# Table of lattice parameter c and density for crystals of the NiAs type that contain arsenic

For 6 crystals of the NiAs type that contain arsenic, we calculated the lattice parameter c and density with SevenNet-l3i5, using SevenNet. The results are collected in the table. The mean atomic mass follows from the formula of each crystal, so it is not a calculated result.

| crystal | c (Å) | mean atomic mass (u) | density (g/cm³) |
|---|---|---|---|
| NiAs | 5.03 | 66.81 | 7.7 |
| CoAs | 5.04 | 66.93 | 8.0 |
| CrAs | 5.67 | 63.46 | 6.5 |
| GaAs | 6.42 | 72.32 | 6.0 |
| MoAs | 6.78 | 85.44 | 8.7 |
| TaAs | 7.02 | 127.94 | 12.1 |

The lattice parameter c and the mean atomic mass tend to move together in this table, although not every pair of crystals follows the pattern. One exception is CrAs, whose lattice parameter c of 5.67 Å is larger than the 5.03 Å of NiAs, whilst its mean atomic mass, 63.46 u, is lower than 66.81 u. With 7.02 Å, the lattice parameter c of TaAs is the largest in this table. The lattice parameter c of NiAs, 5.03 Å, is the smallest.